In this experiment 8 films with (101) faces were calculated with LDA in CP2K 2026.2, and their work function, maximum atomic spin moment and density of states near the Fermi level are set out below. No relaxation was performed at this stage. The structures had already been relaxed with PBEsol.

| crystal | crystal structure | film | work function (eV) | max. spin moment of an atom (μB) | DOS within 0.2 eV of the Fermi level (states/eV per atom) |
|---|---|---|---|---|---|
| Cu3SO2(101) | – | 8 Å, S at the surface | 5.457 | 0.0 | 0.5 |
| Cu3SeO2(101) | – | 8 Å, Se at the surface | 5.050 | 0.0 | 0.6 |
| LaCo2P2(101) | I4/mmm | 7.1 Å | 4.495 | 0.0 | 0.6 |
| MnAl(101) | P4/mmm | 8.5 Å | 4.707 | 3.1 | 0.8 |
| VSb2(101) | I4/mcm | 6.3 Å | 4.665 | 1.5 | 0.8 |
| LaMn2Si2(101) | I4/mmm | 11.1 Å | 4.784 | 3.1 | 0.8 |
| Fe2B(101) | I4/mcm | 6.4 Å | 4.297 | 2.7 | 0.8 |
| CaCo2As2(101) | I4/mmm | 3.7 Å | 4.598 | 0.1 | 0.8 |

Sorting the table by density of states near the Fermi level shows the maximum atomic spin moment increasing for the most part.